Here are 18 crystals that contain titanium, each with its volume per atom and elastic constant C13. The numbers come from calculations with PET-MAD-S 1.6+D3(BJ), run in UPET.

```
crystal      structure  volume per atom (Å³)  C13 (GPa)
Ti2PdPtSiGe      P-4m2                  16.8        128
Na2TiMoO6           R3                  11.1         59
NaLiTiMoO6          R3                  10.7         50
Hf3TiSe4S4        P3m1                  22.8         10
TiSnSe4           P3m1                  24.3         10
Zr3TiSe4S4        P3m1                  23.1         11
TiSnS4            P3m1                  21.3         10
Li2TiMoO6           R3                   9.9         59
TiPbCl6             R3                  27.6          7
TiAsCl            P3m1                  20.6         10
Ba2TiSnO6       P4/mmm                  13.3         95
Rb4TiPtH12       P-3m1                  15.3          5
Rb4TiPtBr12      P-3m1                  31.3          4
PbTiO3            P4mm                  12.6         70
TiSnO3            P4mm                  13.1         46
TiSn2Se2S4       P-3m1                  22.8         12
TiSn4Se2S8        P3m1                  22.8         13
ZrHfTiS6            R3                  21.3         12
```

The elastic constant C13 spans a range from 4 GPa for Rb4TiPtBr12 to 128 GPa for Ti2PdPtSiGe. As a rule, the volume per atom is smaller where the elastic constant C13 is higher. Zr3TiSe4S4 and Rb4TiPtH12 break the pattern. The elastic constant C13 of Zr3TiSe4S4, 11 GPa, is higher than the 5 GPa of Rb4TiPtH12. Even so, its volume per atom is larger: 23.1 Å³ against 15.3 Å³. The tendency also breaks down for Ti2PdPtSiGe and NaLiTiMoO6. With 128 GPa, Ti2PdPtSiGe has a higher elastic constant C13 than NaLiTiMoO6, which has 50 GPa. Even so, the volume per atom of Ti2PdPtSiGe is larger, at 16.8 Å³ versus 10.7 Å³. Crystals that contain oxygen number 6 here. They have a mean elastic constant C13 of 63 GPa, while the others have one of 19 GPa.